### Mean nearest-neighbour distance, ionisation energy and surface energy computed for films that contain sulfur

Below are mean nearest-neighbour distance, ionisation energy and surface energy of 10 films that contain sulfur. All values were calculated with PBE using VASP.

| crystal | crystal structure | film | mean nearest-neighbour distance (Å) | ionisation energy (eV) | surface energy (J/m²) |
|---|---|---|---|---|---|
| ZnHgS2(11-20) | P3m1 | 6.0 Å | 2.35 | 6.01 | 0.201 |
| ZnCdHg2S4(010) | Cm | 6.2 Å | 2.42 | 5.80 | 0.270 |
| NiPt3S4(110) | Pmmm | 14.9 Å | 2.25 | 5.37 | 0.607 |
| TiS2(001) | Fd-3m | 9.8 Å | 2.34 | 5.94 | 0.352 |
| KInS2(11-20) | R-3m | 3.9 Å | 2.69 | 5.33 | 0.117 |
| CuSbS2(010) | Pnma | 7.7 Å | 2.31 | 5.07 | 0.191 |
| LiNbS3(11-20) | R3c | 12.6 Å | 2.34 | 6.09 | 0.262 |
| ZnCdSeS(11-20) | R3m | 6.1 Å | 2.41 | 5.81 | 0.261 |
| MgZn4SeS4(11-20) | R3m | 3.9 Å | 2.29 | 6.26 | 0.280 |
| Zn4CdSe4S(100) | Imm2 | 8.2 Å | 2.41 | 5.80 | 0.307 |

In this set, surface energy shows no clear dependence on ionisation energy. The ionisation energy barely differs between NiPt3S4(110) (5.37 eV) and KInS2(11-20) (5.33 eV). The surface energy does: 0.607 J/m² against 0.117 J/m².